## Crystals with the rutile structure, calculated density, volume per atom and lattice parameter c

We ran MACE-MPA-0+D3(BJ) calculations in MACE for 14 crystals with the rutile structure and report their density, volume per atom and lattice parameter c in the following table.

```
crystal,density (g/cm³),volume per atom (Å³),c (Å)
TeI2,4.458,47.4,3.98
TiO2,4.220,10.5,2.96
SiO2,4.165,8.0,2.69
TeBr2,3.884,41.0,3.86
SnO2,6.766,12.3,3.22
PbBr2,5.319,38.2,4.58
SeI2,4.534,40.6,3.82
ZrO2,5.190,13.1,3.29
MgH2,1.501,9.7,3.00
GeO2,6.056,9.6,2.90
SI2,4.291,36.9,3.69
BaH2,3.248,23.7,4.40
ZnF2,4.749,12.0,3.17
HfO2,9.266,12.6,3.22
```

In most cases, the crystal with the larger lattice parameter c also has the larger volume per atom. An example that does not fit is BaH2, whose lattice parameter c (4.40 Å) is larger than that of SeI2 (3.82 Å), although its volume per atom (23.7 Å³) is smaller than that of SeI2 (40.6 Å³). The mean lattice parameter c is 3.05 Å among the 6 crystals that contain oxygen and 3.81 Å among all others. Down one group (SiO2 2.69 Å, GeO2 2.90 Å, SnO2 3.22 Å), the lattice parameter c increases without exception.